Crystals of space group R-3: mean nearest-neighbour distance, elastic constant C13 and elastic constant C33

This table holds mean nearest-neighbour distance, elastic constant C13 and elastic constant C33 for 7 crystals of space group R-3, all calculated in CP2K at the LDA level.

```json
[
  {"crystal": "KSbO3", "mean nearest-neighbour distance (Å)": 2.117, "C13 (GPa)": 35, "C33 (GPa)": 100},
  {"crystal": "La2SnPbO6", "mean nearest-neighbour distance (Å)": 2.154, "C13 (GPa)": 44, "C33 (GPa)": 123},
  {"crystal": "Si", "mean nearest-neighbour distance (Å)": 2.341, "C13 (GPa)": 45, "C33 (GPa)": 155},
  {"crystal": "CaPbO3", "mean nearest-neighbour distance (Å)": 2.143, "C13 (GPa)": 76, "C33 (GPa)": 156},
  {"crystal": "MgSnO3", "mean nearest-neighbour distance (Å)": 2.017, "C13 (GPa)": 83, "C33 (GPa)": 241},
  {"crystal": "MgGeO3", "mean nearest-neighbour distance (Å)": 1.879, "C13 (GPa)": 83, "C33 (GPa)": 306},
  {"crystal": "MgTiO3", "mean nearest-neighbour distance (Å)": 1.889, "C13 (GPa)": 98, "C33 (GPa)": 281}
]
```

Of all entries, Si shows the largest mean nearest-neighbour distance (2.341 Å) and MgGeO3 the smallest (1.879 Å). As a rule, the mean nearest-neighbour distance is smaller in crystals whose elastic constant C33 is higher. Compare Si and KSbO3: elastic constant C33 is 155 GPa and 100 GPa, mean nearest-neighbour distance is 2.341 Å and 2.117 Å. So Si has the higher elastic constant C33 but the larger mean nearest-neighbour distance.